## Computed density of states near the Fermi level, surface energy and work function across films with (010) faces that contain germanium

Below are the density of states near the Fermi level, surface energy and work function for 10 films with (010) faces that contain germanium, calculated with PBEsol as implemented in VASP 6.6.1.

\begin{tabular}{lrrrrr}
\hline
crystal & crystal structure & film & DOS within 0.2 eV of the Fermi level (states/eV per atom) & surface energy (J/m²) & work function (eV) \\
\hline
Si2GeSn(010) & Cm & 5.1 Å & 0.5 & 0.55 & 4.2 \\
Si3Ge3PbC(010) & Cm & 11.5 Å & 0.3 & 0.77 & 4.4 \\
Ti2Si3Ge(010) & P2/c & 8.3 Å & 0.6 & 1.70 & 4.5 \\
Si2Ge2SnC(010) & Imm2 & 3.8 Å & 0.4 & 0.81 & 4.6 \\
TiGe2(010) & Fddd & 6.4 Å & 0.5 & 1.48 & 4.6 \\
Rh2SiGe(010) & Pmc2\_1 & 19.3 Å & 0.3 & 2.40 & 4.6 \\
Ni4SiGe(010) & Pmn2\_1 & 15.0 Å & 0.6 & 2.18 & 4.7 \\
PdPtGe2(010) & P2\_1/m & 7.3 Å & 0.4 & 1.39 & 4.7 \\
IrRuGe2(010) & Pmn2\_1 & 17.6 Å & 0.5 & 2.42 & 4.8 \\
PtIrSiGe(010) & Pmc2\_1 & 6.1 Å & 0.3 & 2.14 & 4.9 \\
\hline
\end{tabular}

There is a general tendency for the surface energy to be higher where the work function is larger, with some exceptions. One pair that goes against the trend is PdPtGe2(010) and Rh2SiGe(010). The work function is 4.7 eV for PdPtGe2(010) and 4.6 eV for Rh2SiGe(010), while the surface energy is 1.39 J/m² and 2.40 J/m², so the surface energy of PdPtGe2(010) is lower despite its larger work function. Of all the entries, IrRuGe2(010) shows the highest surface energy (2.42 J/m²) and Si2GeSn(010) the lowest (0.55 J/m²).